Computed Poisson's ratio, elastic constant C33 and volume per atom: crystals that contain bismuth

We calculated the Poisson's ratio, elastic constant C33 and volume per atom for 16 crystals that contain bismuth and collected the results in the table below. The method was PBEsol, and the program was VASP.

\begin{tabular}{lrrr}
\hline
crystal & Poisson's ratio & C33 (GPa) & volume per atom (Å³) \\
\hline
LuBi2ClO4 (P4/mmm) & 0.278 & 94.81 & 16.1 \\
RbBiTe2 (R-3m) & 0.268 & 43.93 & 37.8 \\
BiVO4 (I4\_1/a) & 0.341 & 183.55 & 12.6 \\
CsZnBi (P4/nmm) & 0.249 & 19.58 & 34.6 \\
NaBiSe2 (R-3m) & 0.254 & 50.31 & 26.4 \\
LiBiCl6 (R-3) & 0.276 & 35.70 & 24.5 \\
CaAlBiO (P6\_3mc) & 0.257 & 80.61 & 22.2 \\
BaMg2Bi2 (P-3m1) & 0.238 & 59.54 & 33.3 \\
ScGa2BiO6 (R3) & 0.313 & 204.01 & 11.3 \\
AlFeBi2O6 (R3) & 0.309 & 173.75 & 11.7 \\
BaSrBiCl (P4/mmm) & 0.266 & 79.80 & 36.9 \\
MgBi2O6 (P-42\_1m) & 0.315 & 239.67 & 13.2 \\
InNi3Bi (P-6m2) & 0.346 & 247.39 & 16.0 \\
GaInBiAs (R3m) & 0.301 & 86.87 & 29.9 \\
CdBi2O6 (P-31m) & 0.342 & 101.59 & 14.1 \\
Ga2BiAs (P3m1) & 0.288 & 111.39 & 27.0 \\
\hline
\end{tabular}

The Poisson's ratio was highest for InNi3Bi at 0.346 and lowest for BaMg2Bi2 at 0.238. As a rule, a higher Poisson's ratio went along with a higher elastic constant C33 in this table. The rule was a tendency, and it had exceptions. The trend did not hold for every pair. LiBiCl6 had the higher Poisson's ratio (0.276 against 0.257), yet its elastic constant C33 (35.70 GPa) was lower than that of CaAlBiO (80.61 GPa). A close look at InNi3Bi and CdBi2O6 was useful. Their Poisson's ratio was almost equal, 0.346 and 0.342, yet the elastic constant C33 was 247.39 GPa for InNi3Bi and 101.59 GPa for CdBi2O6. The 7 crystals that contain oxygen had a mean Poisson's ratio of 0.308. For the other crystals the mean was 0.276.